### Calculated ionisation energy and electron affinity of films with (100) faces

This table holds 14 films with (100) faces. Its columns give the ionisation energy and electron affinity. All values came from optB86b-vdW calculations in VASP 6.6.1. Before these calculations, the structures were relaxed with PBEsol.

| crystal | crystal structure | film | ionisation energy (eV) | electron affinity (eV) |
|---|---|---|---|---|
| NaN3(100) | C2/m | 8.9 Å | 5.652 | 1.621 |
| LaCoSi(100) | P4/nmm | 4.0 Å | 3.161 | 3.091 |
| PbCl2(100) | Pnma | 7.5 Å | 5.812 | 3.096 |
| HfO2(100) | Pca2_1 | 7.8 Å | 7.377 | 3.329 |
| Si2Ge3Sn(100) | I-4m2 | 4.0 Å, H-capped | 4.778 | 3.366 |
| Sr2SeO3(100) | – | 10 Å, Se at the surface | 5.131 | 3.791 |
| YVO4(100) | I4_1/amd | 3.6 Å | 7.160 | 3.848 |
| Al6AsP4N(100) | – | 8 Å, N at the surface | 5.413 | 4.081 |
| Pb5TeSe4(100) | C2/m | 12.6 Å | 4.742 | 4.085 |
| Al6SbAsP4(100) | – | 8 Å, Sb at the surface | 5.626 | 4.433 |
| Al3AsP2(100) | – | 8 Å, As at the surface | 5.783 | 4.478 |
| TiO2(100) | P4_2/mnm | 4.6 Å | 8.174 | 4.898 |
| Ga2O3(100) | C2/m | 17.9 Å | 7.209 | 4.910 |
| SiC(100) | Ama2 | 8.6 Å | 5.189 | 5.133 |

Knowing the ionisation energy did not help to predict the electron affinity here. The two were not clearly related. The mean ionisation energy was 7.010 eV for the 5 crystals that contain oxygen. It was 5.128 eV for all other crystals.